Table of volume per atom and density for crystals of three elements

Here we look at 15 crystals of three elements. Their volume per atom and density were calculated in MACE 0.3.16 with MACE-MPA-0, and the table below shows the results.

| crystal | structure | volume per atom (Å³) | density (g/cm³) |
|---|---|---|---|
| MgAuPb8 | C222 | 30.74 | 10.150 |
| LaCeMg2 | Heusler | 29.78 | 4.566 |
| SrGeSe3 | R32 | 28.31 | 4.659 |
| Na3SbSe4 | I-43m | 27.33 | 3.848 |
| YPtSn | half-Heusler | 25.12 | 8.872 |
| Gd2MgGe2 | P4/mbm | 23.24 | 6.917 |
| Ga6AsP5 | Cm | 21.15 | 4.241 |
| Li2AgSb | Cmcm | 20.62 | 4.902 |
| CdSnO2 | Cm | 19.08 | 5.724 |
| Mg3CdS4 | C2/m | 18.59 | 3.502 |
| ZnSiS3 | R3c | 17.44 | 3.611 |
| LiPtF6 | R-3 | 13.71 | 4.785 |
| Ga2FeCo | P4/mmm | 12.16 | 8.678 |
| PrGaO3 | cubic perovskite | 11.81 | 7.272 |
| TaVC2 | Pmm2 | 10.40 | 10.218 |

The density ranges from 3.502 g/cm³ for Mg3CdS4 up to 10.218 g/cm³ for TaVC2. A plot of the density against the volume per atom would show the points scattered without a clear trend. Dividing the mean atomic mass by the volume per atom gives the density. For masses in u and volumes in Å³, the conversion factor to g/cm³ is 1.6605.